Below are 11 films with (010) faces. Their electron affinity and ionisation energy come from WC calculations run in GPAW. All structures used here come from an earlier relaxation with PBEsol.

| crystal | crystal structure | film | electron affinity (eV) | ionisation energy (eV) |
|---|---|---|---|---|
| GeSnO4(010) | Cmmm | 6.6 Å | 6.326 | 7.6 |
| Si2GeN4(010) | P2_1/m | 4.4 Å | 5.150 | 5.8 |
| HfTiSe4(010) | Pc | 12.9 Å | 5.200 | 5.7 |
| Cd3Se2S(010) | Imm2 | 19.1 Å | 4.745 | 5.7 |
| MgCd2HgSe4(010) | Cm | 10.7 Å | 4.449 | 5.7 |
| MgZn2CdO4(010) | Amm2 | 7.9 Å | 5.595 | 5.6 |
| Al2GaP3(010) | Imm2 | 5.8 Å | 5.061 | 5.5 |
| Mg2ZnHg2Te5(010) | Cm | 6.8 Å | 3.750 | 5.2 |
| SnS(010) | Pnma | 6.0 Å | 4.142 | 4.9 |
| Ga2InSb2P(010) | Imm2 | 8.6 Å | 4.327 | 4.4 |
| YGa2InN4(010) | – | 12 Å, Y at the surface | 2.232 | 3.0 |

The largest electron affinity in the set belongs to GeSnO4(010) at 6.326 eV, the smallest to YGa2InN4(010) at 2.232 eV. Crystals with a larger electron affinity mostly have a higher ionisation energy as well, though not in every case.

Compare MgZn2CdO4(010) and Si2GeN4(010): the electron affinity is 5.595 eV for MgZn2CdO4(010) and 5.150 eV for Si2GeN4(010), while the ionisation energy is 5.6 eV and 5.8 eV. So here the larger electron affinity goes with the lower ionisation energy. The mean electron affinity is 3.873 eV for the 3 crystals that contain gallium and 4.920 eV for those that do not.